The table below collects the distance to the site's neighbours and change in volume per atom of 6 point defects in crystals that contain mercury, all of which were calculated at the PBEsol level with VASP.

| crystal | crystal structure | defect | mean distance to neighbours (Å) | change in volume (%) |
|---|---|---|---|---|
| Cu2HgSnS4 | I-42m | V-doped, cell of 32 atoms | 2.2232 | -2.223 |
| Cd2HgTeS2 | P3m1 | P-doped, cell of 24 atoms | 2.4641 | -0.803 |
| CdHg4Te5 | I-4m2 | 12.5% In | 2.8546 | 1.438 |
| TaHg3 | Cu3Au type | 4.17% Pb | 3.0567 | 0.713 |
| Zn3Hg3SeS5 | P3m1 | B-doped, cell of 36 atoms | 1.9912 | -1.501 |
| HgCdSe2 | P-4m2 | 25% Bi | 2.8242 | 6.343 |

On the whole, the distance to the site's neighbours and the change in volume per atom rise together: where the distance to the site's neighbours is larger, the change in volume per atom is usually larger too. One pair that goes against it is TaHg3 with 4.17% Pb and HgCdSe2 with 25% Bi. Although TaHg3 with 4.17% Pb has the larger distance to the site's neighbours, 3.0567 Å compared with 2.8242 Å, its change in volume per atom of 0.713 % is smaller than the 6.343 % of HgCdSe2 with 25% Bi. At one end of the range of distances to the site's neighbours stands TaHg3 with 4.17% Pb with 3.0567 Å, at the other B-doped Zn3Hg3SeS5 with 1.9912 Å. Averaged over the 3 crystals that contain sulfur, the distance to the site's neighbours is 2.2262 Å, while the other crystals average 2.9118 Å. CdHg4Te5 with 12.5% In and HgCdSe2 with 25% Bi have nearly the same distance to the site's neighbours, 2.8546 Å and 2.8242 Å, but clearly different changes in volume per atom, 1.438 % and 6.343 %.